MACE calculations at the MACE-MPA-0 level were carried out for 16 crystals of space group I-4m2, and the resulting elastic constant C33, elastic constant C12 and Debye temperature are tabulated below.

<table>
<tr><th>crystal</th><th>C33 (GPa)</th><th>C12 (GPa)</th><th>elastic Debye temperature (K)</th></tr>
<tr><td>GaIn2Sb3</td><td>60.4</td><td>18</td><td>196.49</td></tr>
<tr><td>AlGa2Sb3</td><td>71.0</td><td>20</td><td>243.73</td></tr>
<tr><td>Mg3Hg2Se5</td><td>51.4</td><td>22</td><td>191.29</td></tr>
<tr><td>NaAlH4</td><td>43.9</td><td>24</td><td>374.26</td></tr>
<tr><td>In2CuSbSe2</td><td>54.9</td><td>27</td><td>195.07</td></tr>
<tr><td>GaIn4As4P</td><td>75.4</td><td>27</td><td>236.40</td></tr>
<tr><td>Mg3Se2S</td><td>64.6</td><td>28</td><td>287.89</td></tr>
<tr><td>ZrHfSi2S8</td><td>167.5</td><td>30</td><td>330.46</td></tr>
<tr><td>Al3Ga4As6P</td><td>98.6</td><td>33</td><td>336.18</td></tr>
<tr><td>In2BAsP2</td><td>119.4</td><td>36</td><td>223.21</td></tr>
<tr><td>Si5GeC4</td><td>271.4</td><td>46</td><td>713.44</td></tr>
<tr><td>LaNbSi2O8</td><td>417.4</td><td>47</td><td>495.31</td></tr>
<tr><td>TaSi2SbO8</td><td>417.9</td><td>93</td><td>499.02</td></tr>
<tr><td>ScTaO4</td><td>189.5</td><td>104</td><td>429.68</td></tr>
<tr><td>ZnGaCuIr</td><td>197.1</td><td>125</td><td>288.07</td></tr>
<tr><td>FeCoNi2</td><td>282.3</td><td>159</td><td>490.57</td></tr>
</table>

Among the crystals listed, Si5GeC4 has the highest Debye temperature, at 713.44 K, and Mg3Hg2Se5 the lowest, at 191.29 K. Crystals with a higher Debye temperature tend to have a higher elastic constant C33 as well. This tendency is not followed by NaAlH4 and In2BAsP2. Although NaAlH4 has the higher Debye temperature (374.26 K against 223.21 K), its elastic constant C33 is lower (43.9 GPa against 119.4 GPa). Averaged over the 4 crystals that contain silicon, the Debye temperature is 509.56 K. For the other crystals the average is 291.07 K.